Point defects in crystals that contain zinc: maximum shift of a host atom, defect formation energy and outward shift of the neighbours

The values in the following table are the maximum shift of a host atom, defect formation energy and outward shift of the neighbours of 10 point defects in crystals that contain zinc. I obtained them from MACE-MPA-0+D3(BJ) calculations carried out in MACE.

```json
[
  {"crystal": "MgZn5O6", "crystal structure": "P3m1", "defect": "O vacancy (site 2 of 6), cell of 35 atoms", "max. shift of a host atom (Å)": 0.35, "defect formation energy (eV)": 4.323, "mean outward shift of neighbours (Å)": -0.3},
  {"crystal": "Mg2ZnTe2S", "crystal structure": "P3m1", "defect": "Te vacancy (next to 4 Mg), cell of 23 atoms", "max. shift of a host atom (Å)": 0.70, "defect formation energy (eV)": 3.605, "mean outward shift of neighbours (Å)": -0.4},
  {"crystal": "MgZnSeS", "crystal structure": "P3m1", "defect": "Zn vacancy, cell of 35 atoms", "max. shift of a host atom (Å)": 0.19, "defect formation energy (eV)": 3.195, "mean outward shift of neighbours (Å)": 0.0},
  {"crystal": "Mg2ZnCdTe4", "crystal structure": "Pm", "defect": "Te vacancy (next to 1 Cd, 1 Mg and 2 Zn), cell of 31 atoms", "max. shift of a host atom (Å)": 1.44, "defect formation energy (eV)": 3.118, "mean outward shift of neighbours (Å)": -0.1},
  {"crystal": "Zn2GeSnO6", "crystal structure": "R3", "defect": "Zn-on-Ge antisite, cell of 40 atoms", "max. shift of a host atom (Å)": 0.17, "defect formation energy (eV)": 3.100, "mean outward shift of neighbours (Å)": 0.1},
  {"crystal": "MgZnCdO3", "crystal structure": "P3m1", "defect": "Cd vacancy, cell of 23 atoms", "max. shift of a host atom (Å)": 0.09, "defect formation energy (eV)": 3.038, "mean outward shift of neighbours (Å)": 0.1},
  {"crystal": "Mg2Zn3CdTe6", "crystal structure": "P3m1", "defect": "Mg vacancy (site 1 of 2), cell of 35 atoms", "max. shift of a host atom (Å)": 0.30, "defect formation energy (eV)": 2.908, "mean outward shift of neighbours (Å)": -0.3},
  {"crystal": "Cu2ZnSnS4", "crystal structure": "I-42m", "defect": "S vacancy, cell of 31 atoms", "max. shift of a host atom (Å)": 0.89, "defect formation energy (eV)": 2.083, "mean outward shift of neighbours (Å)": 0.3},
  {"crystal": "ZnCd3Te2Se2", "crystal structure": "Cmm2", "defect": "Te-on-Zn antisite, cell of 32 atoms", "max. shift of a host atom (Å)": 0.69, "defect formation energy (eV)": 2.042, "mean outward shift of neighbours (Å)": 0.2},
  {"crystal": "ZnO", "crystal structure": "Immm", "defect": "Zn vacancy, −1% biaxial strain in the (110) plane, cell of 31 atoms", "max. shift of a host atom (Å)": 0.13, "defect formation energy (eV)": 0.143, "mean outward shift of neighbours (Å)": 0.1}
]
```

No crystal here exceeds the defect formation energy of the O vacancy in MgZn5O6, which is 4.323 eV, and none falls below that of the Zn vacancy in ZnO, which is 0.143 eV. On the whole, the defect formation energy is lower where the outward shift of the neighbours is larger.

The Zn vacancy in MgZnSeS has a larger outward shift of the neighbours than the Mg vacancy in Mg2Zn3CdTe6 (0.0 Å against -0.3 Å), yet its defect formation energy is higher: 3.195 eV against 2.908 eV. The 6 crystals that contain magnesium have a mean defect formation energy of 3.365 eV. The others average 1.842 eV.

Each defect is neutral, and its energy is given for exchange of atoms with the pure elements.